Computed surface energy and mean nearest-neighbour distance for films with (110) faces that contain fluorine

What follows is a table of 13 films with (110) faces that contain fluorine with their surface energy and mean nearest-neighbour distance, each value calculated with PET-MAD-S 1.6 in UPET.

\begin{tabular}{lrrrr}
\hline
crystal & crystal structure & film & surface energy (J/m²) & mean nearest-neighbour distance (Å) \\
\hline
La2SeNF(110) & C2/m & 11.4 Å & 0.94 & 2.4617 \\
MgF2(110) & rutile & 13.1 Å & 0.77 & 1.9485 \\
CdF2(110) & fluorite & 9.5 Å & 0.73 & 2.2897 \\
SrF2(110) & fluorite & 12.2 Å & 0.66 & 2.4510 \\
BaZnF4(110) & Cmc2\_1 & 8.0 Å & 0.64 & 2.0694 \\
SrGeF6(110) & Fm-3m & 5.9 Å & 0.54 & 1.8624 \\
Na3Cu2F5(110) & I4/mmm & 7.1 Å & 0.32 & 2.1002 \\
CsF(110) & rock salt & 4.3 Å & 0.26 & 2.7679 \\
K2SiF6(110) & Fm-3m & 8.6 Å & 0.25 & 1.9307 \\
Cs2SiF6(110) & Fm-3m & 9.4 Å & 0.21 & 2.0011 \\
CsKF2(110) & P4/mmm & 5.8 Å & 0.12 & 2.6958 \\
RbNaF2(110) & P4/mmm & 7.9 Å & 0.04 & 2.4383 \\
Na2BrF(110) & P4/mmm & 8.4 Å & -0.03 & 2.4857 \\
\hline
\end{tabular}

La2SeNF(110) comes out with the highest surface energy in the table (0.94 J/m²), and Na2BrF(110) with the lowest surface energy (-0.03 J/m²). In this set of crystals, knowing the surface energy tells you little about the mean nearest-neighbour distance. Among the crystals that contain sodium, of which there are 3, the mean surface energy comes to 0.11 J/m². The other crystals have a mean of 0.51 J/m².